Table of formation energy, effective hole mass, density and mean nearest-neighbour distance for crystals of space group R3m

This page collects formation energy, effective hole mass, density and mean nearest-neighbour distance for 8 crystals of space group R3m. All values come from PBE calculations in VASP 6.6.1.

| crystal | formation energy (eV/atom) | hole mass (mₑ) | density (g/cm³) | mean nearest-neighbour distance (Å) |
|---|---|---|---|---|
| AlGa6P7 | −0.451 | 0.22 | 3.8 | 2.383 |
| LiAlSe2 | −0.975 | 0.68 | 3.4 | 2.380 |
| TaCu3SeS3 | −0.601 | 0.78 | 5.2 | 2.349 |
| Al3Ga2As2P3 | −0.493 | 0.23 | 3.5 | 2.407 |
| Al5Sb2P3 | −0.358 | 0.25 | 3.2 | 2.444 |
| Ge4Te3S | −0.104 | 0.07 | 5.4 | 2.668 |
| Zn4Te3Se | −0.507 | 0.18 | 5.4 | 2.601 |
| Zn3Cd2Se2S3 | −0.672 | 0.35 | 4.7 | 2.436 |

The table shows a tendency for mean nearest-neighbour distance to fall where effective hole mass rises. Compare Al5Sb2P3 with AlGa6P7: Al5Sb2P3 has the larger effective hole mass, 0.25 mₑ against 0.22 mₑ, while its mean nearest-neighbour distance of 2.444 Å is larger than the 2.383 Å of AlGa6P7. For the 4 crystals that contain selenium, the mean effective hole mass is 0.50 mₑ. For all others it is 0.19 mₑ.